# Density, formation energy, band gap and mean nearest-neighbour distance for crystals that contain nitrogen: calculated values

The following table holds calculated values of the density, formation energy, band gap and mean nearest-neighbour distance for 13 crystals that contain nitrogen. The calculations were done with r2SCAN+D3(BJ) in the unnamed code.

| crystal | structure | density (g/cm³) | formation energy (eV/atom) | band gap (eV) | mean nearest-neighbour distance (Å) |
|---|---|---|---|---|---|
| HfNb3N4 | I4/mmm | 9.833 | -1.3715 | 0.000 | 2.210 |
| In6AsN5 | P31m | 6.759 | -0.0995 | 0.000 | 2.192 |
| Ti4BrN4Cl3 | Fmm2 | 3.526 | -1.8181 | 0.890 | 2.155 |
| AlGa3In2N6 | C2/m | 7.443 | -0.2801 | 1.467 | 2.097 |
| Ga2In2AsN3 | P3m1 | 6.265 | -0.1535 | 0.000 | 2.076 |
| ScAlGa2In4N8 | C2 | 6.036 | -0.6472 | 1.577 | 1.987 |
| ScAl2InN4 | P3m1 | 4.469 | -1.2476 | 1.985 | 1.958 |
| Si3N4 | P6_3/m | 3.224 | -1.3402 | 5.017 | 1.728 |
| Al3B5N8 | P3m1 | 2.536 | -0.6306 | 0.000 | 1.623 |
| AsPN2F4 | Cm | 3.083 | -1.5102 | 4.816 | 1.607 |
| GaB3AsN3 | Pmm2 | 3.718 | -0.2537 | 1.115 | 1.558 |
| AgCNO | Cm | 4.495 | -0.2686 | 2.624 | 1.442 |
| PtH12C12N2Cl4 | P-1 | 2.439 | -0.2344 | 1.102 | 1.295 |

The density is highest for HfNb3N4 (9.833 g/cm³) and lowest for PtH12C12N2Cl4 (2.439 g/cm³). Where the density is higher, the mean nearest-neighbour distance is mostly larger too. An exception is seen with AgCNO and Si3N4: AgCNO has the higher density (4.495 g/cm³ against 3.224 g/cm³), yet its mean nearest-neighbour distance (1.442 Å) is smaller than that of Si3N4 (1.728 Å). Averaged over the 5 crystals that contain indium, the density comes to 6.194 g/cm³. The other crystals give a mean of 4.107 g/cm³.

It cannot be concluded from these calculations that all of the crystals can be made. Some of them have so far existed only on paper.